This table covers 9 films with (100) faces. Their surface energy and mean nearest-neighbour distance were calculated with revPBE using SIESTA.

| crystal | crystal structure | film | surface energy (J/m²) | mean nearest-neighbour distance (Å) |
|---|---|---|---|---|
| ZrCo2Si2(100) | I4/mmm | 7.4 Å | 2.556 | 2.36 |
| HfNi2Si2(100) | I4/mmm | 7.5 Å | 2.254 | 2.38 |
| Pt2Si(100) | I4/mmm | 9.9 Å | 1.495 | 2.48 |
| HfO2(100) | P4_2/nmc | 3.6 Å | 0.765 | 2.00 |
| TiO2(100) | C2/m | 11.7 Å | 0.594 | 1.86 |
| LaCuSbO(100) | P4/nmm | 8.2 Å | 0.593 | 2.44 |
| Nb2O5(100) | C2/m | 12.9 Å | 0.558 | 1.87 |
| YTaO4(100) | I-4m2 | 4.0 Å | 0.500 | 1.97 |
| CdBiS2Br(100) | C2/m | 13.2 Å | 0.267 | 2.65 |

Of the crystals listed, CdBiS2Br(100) has the largest mean nearest-neighbour distance, 2.65 Å, and TiO2(100) the smallest, 1.86 Å. No clear relation between mean nearest-neighbour distance and surface energy appears in this table.